Calculations with PET-OMat-S in UPET were carried out for 9 crystals that contain molybdenum, and the resulting minimum optical phonon frequency, volume per atom and maximum zone-centre phonon frequency without LO shift are collected below.

```
crystal      structure  min. optical phonon at Γ (cm⁻¹)  volume per atom (Å³)  max. phonon at Γ, no LO shift (cm⁻¹)
CsCuMoS4         F-43m                              -80                  38.6                                 502.7
TaW4Mo3           Cmmm                               47                  16.2                                 233.4
ZrTi2MoSi4        Pmm2                               44                  15.7                                 387.7
Ti2Cu5AgMo2       P4mm                             -116                  14.3                                 278.1
WMoO6             P4cc                             -107                  14.1                                 977.0
MoSe2O9           Cmmm                             -239                  13.4                                 760.9
Hf4Mo3C3N4        I4mm                             -131                  11.3                                 619.7
Li12WMoN8        P-4m2                              156                  10.0                                 891.5
CrMoB8            C2/m                              227                   8.0                                 865.4
```

- For CsCuMoS4, a volume per atom of 38.6 Å³ is obtained, the largest in the table. The smallest, 8.0 Å³, is obtained for CrMoB8.
- On the whole, the volume per atom is smaller where the maximum zone-centre phonon frequency without LO shift is higher, although the tendency is not strict.
- One departure from this is found for CsCuMoS4 compared with Ti2Cu5AgMo2. The maximum zone-centre phonon frequency without LO shift is higher for CsCuMoS4 (502.7 cm⁻¹ against 278.1 cm⁻¹), but the volume per atom is larger (38.6 Å³ against 14.3 Å³).

The phonon frequencies are tabulated with imaginary values shown as negative. Any such value implies that the structure, in this form, is not stable.